**Comparing transverse speed of sound, formation energy, lattice parameter a and lattice thermal conductivity at 300 K across crystals of space group P-43m that contain phosphorus**

All of the numbers in the following table come from calculations with PET-OMAD-S, run in UPET. They give the transverse speed of sound, formation energy, lattice parameter a and lattice thermal conductivity at 300 K of 8 crystals of space group P-43m that contain phosphorus.

| crystal | transverse speed of sound (km/s) | formation energy (eV/atom) | a (Å) | lattice thermal conductivity at 300 K (W/(m K)) |
|---|---|---|---|---|
| Al3InP4 | 3.492 | -0.47 | 5.567 | 26 |
| Ga3InP4 | 2.989 | -0.33 | 5.551 | 48 |
| AlIn3P4 | 2.732 | -0.29 | 5.773 | 31 |
| GaIn3P4 | 2.630 | -0.24 | 5.771 | 42 |
| In4AsP3 | 2.451 | -0.20 | 5.932 | 40 |
| In4As3P | 2.232 | -0.20 | 6.038 | 24 |
| In4SbP3 | 2.332 | -0.13 | 6.037 | 17 |
| In4Sb3P | 1.886 | -0.08 | 6.354 | 8 |

In most cases, the crystal with the higher lattice thermal conductivity at 300 K of a pair is also the one whose lattice parameter a is smaller, so one property tends to fall as the other rises. We should not expect the rule to hold for every pair. For In4AsP3 and Al3InP4, the lattice thermal conductivity at 300 K values are 40 W/(m K) and 26 W/(m K), so In4AsP3 has the higher one, but the lattice parameter a values are 5.932 Å and 5.567 Å, and the lattice parameter a of In4AsP3 is larger. If we sort the table by lattice thermal conductivity at 300 K, Ga3InP4 comes out on top with 48 W/(m K), and In4Sb3P sits at the bottom with 8 W/(m K).